# Crystals that contain phosphorus: Debye temperature, Poisson's ratio and mean nearest-neighbour distance

For 13 crystals that contain phosphorus, the Debye temperature, Poisson's ratio and mean nearest-neighbour distance were calculated with GFN1-xTB in tblite. The results are listed in the table below.

```
crystal      structure  elastic Debye temperature (K)  Poisson's ratio  mean nearest-neighbour distance (Å)
In5AsP3N          Imm2                         234.88            0.352                                2.496
Al3As2P           Imm2                         367.53            0.298                                2.384
InB3P4           I-42m                         549.87            0.278                                2.091
Al4SbAsP2         Pmm2                         340.40            0.320                                2.399
Al2GaIn2P5         R3m                         344.05            0.303                                2.433
BP                R-3m                         945.58            0.195                                1.854
Al3GaIn6P10         C2                         313.39            0.319                                2.489
In4As3P           Cmm2                         188.10            0.374                                2.603
Ga4In2As3P3         Cm                         293.62            0.299                                2.452
AlIn2AsP2         P3m1                         254.48            0.345                                2.489
AlGa2In2P5          C2                         336.34            0.303                                2.433
Al3As2P         Cmc2_1                         366.68            0.299                                2.383
Al2Ga3InP6          Pm                         379.00            0.284                                2.418
```

Of the crystals listed, In4As3P has the largest mean nearest-neighbour distance, 2.603 Å, and BP has the smallest, 1.854 Å. As a rule, a higher Debye temperature goes with a smaller mean nearest-neighbour distance, though not in every case. The tendency does not hold for Al2Ga3InP6 and Al3As2P (Cmc2_1). The Debye temperature of Al2Ga3InP6, 379.00 K, is higher than that of Al3As2P (Cmc2_1), 366.68 K, but its mean nearest-neighbour distance, 2.418 Å, is larger than the 2.383 Å of Al3As2P (Cmc2_1).